Crystals of three elements: minimum direct gaps

Using VASP at the r2SCAN level, the minimum direct gaps were obtained for 15 crystals of three elements. They are listed below. Structural relaxation had been carried out beforehand with PBE. The mean atomic mass column is obtained from the formula, not from the calculations.

```
crystal            mean atomic mass (u)  minimum direct gap (eV)
AlB2N3 (I-4m2)                     15.1                     4.14
AlPO4 (P3_221)                     20.3                     6.25
TiCO4 (Pmn2_1)                     20.6                     0.93
ScPO4 (I-4)                        23.3                     5.77
MgZn5O6 (P3m1)                     37.3                     1.41
Sc3InN4 (Pmmm)                     38.2                     1.13
GaAlP2 (R3m)                       39.7                     2.17
ZnTeO4 (Pnma)                      42.8                     1.54
AlGa3S6 (Cm)                       42.9                     1.63
BaBeS4 (P2_1/c)                    45.8                     1.14
Ga2PbO4 (Ama2)                     58.7                     3.93
Hf3TiO8 (I-42m)                    59.3                     3.88
TaBiO4 (P-4m2)                     75.7                     1.69
TaBiO4 (I4_1/amd)                  75.7                     3.84
BaSeS (Cc)                         82.8                     1.45
```

In this table the mean atomic mass and the minimum direct gap show no clear relation. Of all the entries, AlPO4 has the largest minimum direct gap, at 6.25 eV. The smallest is that of TiCO4, at 0.93 eV. For the 3 crystals that contain phosphorus, the mean minimum direct gap is 4.73 eV. The remaining crystals give 2.23 eV.